None of the numbers below were measured. The densities of states near the Fermi level of these 7 crystals of space group Cmmm were calculated with HISS+SOC in the unnamed plane-wave code. The structures themselves were not relaxed in these calculations. That step had been done earlier with r2SCAN. The mean atomic mass is not a calculated result. It follows directly from each crystal's formula.

```
crystal   DOS within 0.2 eV of the Fermi level (states/eV per atom)  mean atomic mass (u)
Al3PtRu2                                                       0.15                 79.69
Al3NiRu2                                                       0.16                 56.96
Al3CuRu2                                                       0.19                 57.77
Al3RhRu2                                                       0.25                 64.33
CuPt3                                                          0.54                162.20
Pt3Rh                                                          0.97                172.04
PdPt3                                                          1.06                172.91
```

Crystals with a higher density of states near the Fermi level tend to have a higher mean atomic mass as well, though not in every case. The trend does not hold for Al3CuRu2 and Al3PtRu2. With 0.19 states/eV per atom against 0.15 states/eV per atom, Al3CuRu2 is the one whose density of states near the Fermi level is higher, but its mean atomic mass is lower (57.77 u against 79.69 u). On average, the density of states near the Fermi level is 0.19 states/eV per atom for the 4 crystals that contain ruthenium and 0.86 states/eV per atom for the others.